Distance to the site's neighbours and gap between filled and empty levels for point defects in crystals that contain lithium

The table below gives the distance to the site's neighbours and gap between filled and empty levels of 8 point defects in crystals that contain lithium, which I calculated with PBEsol in VASP 6.6.1.

| crystal | crystal structure | defect | mean distance to neighbours (Å) | gap between filled and empty levels (eV) |
|---|---|---|---|---|
| LiIn2AgTe4 | I-4 | Cd-doped, cell of 32 atoms | 2.8273 | 0.000 |
| Li2GePbSe4 | I-4 | Sb-doped, cell of 32 atoms | 2.7856 | 0.000 |
| Li2NbAgS4 | P-42m | 6.25% Br | 2.7819 | 0.264 |
| LiSbS2 | C2/c | 25% Sn, +0.5% biaxial strain in the (100) plane | 2.7109 | 0.000 |
| Li3NbS4 | P-43m | 12.5% As | 2.6721 | 0.000 |
| LiAgCl2 | R-3m | Co-doped, cell of 28 atoms | 2.3823 | 0.096 |
| Li4ZrO4 | Cmcm | 12.5% N | 2.0974 | 0.328 |
| LiAsO3 | R-3 | N-doped, cell of 40 atoms | 1.9527 | 1.111 |

Crystals with a larger gap between filled and empty levels mostly have a smaller distance to the site's neighbours. Li2NbAgS4 with 6.25% Br and Li3NbS4 with 12.5% As go against this: Li2NbAgS4 with 6.25% Br has the larger gap between filled and empty levels of the two (0.264 eV against 0.000 eV), yet its distance to the site's neighbours is larger (2.7819 Å against 2.6721 Å).